HSE06@PBE calculations in GPAW 26.7.0 give the minimum direct gaps shown below for 8 crystals of space group P-1 that contain oxygen. The geometries come from an earlier PBEsol relaxation. The mean atomic mass is not a calculated result but follows from the formula.

| crystal | minimum direct gap (eV) | mean atomic mass (u) |
|---|---|---|
| Ca2MgBi2H4O10 | 3.14 | 36 |
| In2PO5 | 3.57 | 43 |
| SiGe2SnO8 | 3.69 | 35 |
| K4SnO4 | 4.14 | 38 |
| Ca2MgSb2H4O10 | 4.61 | 27 |
| Ca2MgAs2H4O10 | 6.03 | 22 |
| LaB2ClO4 | 7.41 | 32 |
| Ca2MgP2H4O10 | 7.64 | 17 |

Values of minimum direct gap run from 3.14 eV (Ca2MgBi2H4O10) up to 7.64 eV (Ca2MgP2H4O10). A higher mean atomic mass mostly goes with a smaller minimum direct gap.

This does not hold for In2PO5 and Ca2MgBi2H4O10. Although In2PO5 has the higher mean atomic mass (43 u against 36 u), its minimum direct gap of 3.57 eV is larger than the 3.14 eV of Ca2MgBi2H4O10. The minimum direct gap drops steadily down the group (Ca2MgP2H4O10 7.64 eV, Ca2MgAs2H4O10 6.03 eV, Ca2MgSb2H4O10 4.61 eV, Ca2MgBi2H4O10 3.14 eV).